Results for sheets that contain nickel (ionisation energy, mean nearest-neighbour distance and maximum atomic spin moment)

Here are 9 sheets that contain nickel. For each I give the ionisation energy, mean nearest-neighbour distance and maximum atomic spin moment as I calculated them at the rev-vdW-DF2 level with VASP.

| crystal | form | ionisation energy (eV) | mean nearest-neighbour distance (Å) | max. spin moment of an atom (μB) |
|---|---|---|---|---|
| NiI2 | single layer | 5.28 | 2.72 | 1.2 |
| CdNi2Br6 | 2 layers | 6.29 | 2.57 | 1.4 |
| NiSnBr6 | single layer | 6.53 | 2.55 | 1.3 |
| MnNi2Cl6 | single layer | 6.28 | 2.40 | 4.4 |
| NiCl2 | 2 layers | 6.64 | 2.38 | 1.4 |
| TiNiCl6 | 2 layers | 7.02 | 2.35 | 1.4 |
| V2NiO6 | single layer | 6.54 | 1.73 | 1.5 |
| NiPO3 | 2 layers | 7.29 | 1.67 | 1.5 |
| NiCl2O8 | single layer | 8.11 | 1.51 | 1.6 |

NiI2 comes out on top in mean nearest-neighbour distance at 2.72 Å, while NiCl2O8 sits at the bottom with 1.51 Å. I see a general trend: a higher ionisation energy usually comes with a smaller mean nearest-neighbour distance. CdNi2Br6 and MnNi2Cl6 don't fit the trend. Although CdNi2Br6 has the higher ionisation energy (6.29 eV versus 6.28 eV), its mean nearest-neighbour distance is larger: 2.57 Å against 2.40 Å. Although NiSnBr6 and V2NiO6 are about level in ionisation energy, at 6.53 eV and 6.54 eV, they are well apart in mean nearest-neighbour distance, at 2.55 Å and 1.73 Å.